## Crystals of space group Fd-3m compared by elastic constant C44 and lattice parameter a

This table covers 6 crystals of space group Fd-3m. Its columns give the elastic constant C44 and lattice parameter a, computed with SevenNet-l3i5+D3(BJ) using SevenNet.

```
crystal  C44 (GPa)   a (Å)
As2O3        11.09  11.044
P2O3          5.68  11.121
Si3N4       329.43   7.743
Bi2O3        23.95  11.173
Hf3N4        86.97   9.013
Sn3N4        98.48   9.078
```

In the table, Si3N4 has the highest elastic constant C44. That value is 329.43 GPa. At the other end sits P2O3, with 5.68 GPa. Put the lattice parameter a next to the elastic constant C44. Where the lattice parameter a is larger, the elastic constant C44 is mostly lower. Compare Bi2O3 with As2O3. The lattice parameter a is 11.173 Å for Bi2O3 and 11.044 Å for As2O3. The elastic constant C44 is 23.95 GPa for Bi2O3 and 11.09 GPa for As2O3. So here the trend breaks, since the elastic constant C44 of Bi2O3 is higher.